The mean nearest-neighbour distance and maximum zone-centre phonon frequency without LO shift of crystals that contain tellurium

This table gives the mean nearest-neighbour distance and maximum zone-centre phonon frequency without LO shift of 10 crystals that contain tellurium. The figures were calculated, using LDA within SIESTA.

| crystal | mean nearest-neighbour distance (Å) | max. phonon at Γ, no LO shift (cm⁻¹) |
|---|---|---|
| Bi2Te2Se (R-3m) | 3.05 | 152.81 |
| GaAgTe2 (I-42d) | 2.65 | 211.97 |
| W2Te3Se (P3m1) | 2.66 | 277.24 |
| InPbTe (R-3m) | 2.87 | 174.76 |
| BiSbTe3 (P2/m) | 3.05 | 159.59 |
| NiTe (NiAs type) | 2.60 | 222.38 |
| ZnCdTe2 (R3m) | 2.67 | 195.03 |
| CdTe (P3_121) | 2.81 | 183.25 |
| Sb2Te2Se (R-3m) | 2.99 | 183.94 |
| AlAuTe2 (I-42d) | 2.64 | 322.06 |

The maximum zone-centre phonon frequency without LO shift ranges from 152.81 cm⁻¹ for Bi2Te2Se up to 322.06 cm⁻¹ for AlAuTe2. As a general trend, a crystal with a larger mean nearest-neighbour distance tends to have a lower maximum zone-centre phonon frequency without LO shift. The trend does not hold for W2Te3Se and GaAgTe2. Although the mean nearest-neighbour distance of W2Te3Se is larger (2.66 Å against 2.65 Å), its maximum zone-centre phonon frequency without LO shift of 277.24 cm⁻¹ is higher than the 211.97 cm⁻¹ of GaAgTe2. With mean nearest-neighbour distances of 2.65 Å and 2.64 Å, GaAgTe2 and AlAuTe2 are close in this respect, yet the maximum zone-centre phonon frequency without LO shift is 211.97 cm⁻¹ for the one and 322.06 cm⁻¹ for the other.